### Maximum shift of a host atom, maximum gap near the Fermi level and outward shift of the neighbours for a set of point defects in crystals that contain germanium

For this exercise I calculated the maximum shift of a host atom, maximum gap near the Fermi level and outward shift of the neighbours of 9 point defects in crystals that contain germanium with PBEsol, running GPAW, and collected the results in the table below.

| crystal | crystal structure | defect | max. shift of a host atom (Å) | max. gap near the Fermi level (eV) | mean outward shift of neighbours (Å) |
|---|---|---|---|---|---|
| Ge2SiN4 | spinel | Si-on-Ge antisite, cell of 28 atoms | 0.074 | 1.590 | -0.07 |
| HfGeO4 | Cmmm | Ge-on-Hf antisite, −0.8% biaxial strain in the (010) plane, cell of 24 atoms | 0.143 | 1.706 | -0.11 |
| SiGe | Pmma | Si-on-Ge antisite, −1.2% biaxial strain in the (100) plane, cell of 32 atoms | 0.040 | 0.269 | -0.04 |
| Si7Ge7Sn2 | C2 | Sn-on-Si antisite (next to 1 Ge and 3 Si), cell of 32 atoms | 0.189 | 0.300 | 0.17 |
| Si3Ge2Sn | P3m1 | Ge-on-Sn antisite, cell of 24 atoms | 0.139 | 0.237 | -0.12 |
| Ge3Sn3N8 | R-3m | Ge vacancy (6-fold site), cell of 27 atoms | 0.119 | 0.296 | 0.12 |
| Ge6TeSe2S3 | P3m1 | Te-on-S antisite (site 2 of 3), cell of 36 atoms | 0.210 | 0.242 | 0.15 |
| Si5Ge | Pm | Si vacancy (site 10 of 10), cell of 23 atoms | 0.817 | 0.346 | 0.18 |
| Ge3SnO8 | P2 | Ge vacancy (site 1 of 3), cell of 23 atoms | 0.219 | 1.524 | 0.07 |

The largest maximum gap near the Fermi level in the table belongs to the Ge-on-Hf antisite in HfGeO4 (1.706 eV), the smallest to the Ge-on-Sn antisite in Si3Ge2Sn (0.237 eV). Maximum gap near the Fermi level does not follow maximum shift of a host atom here in any way I can make out.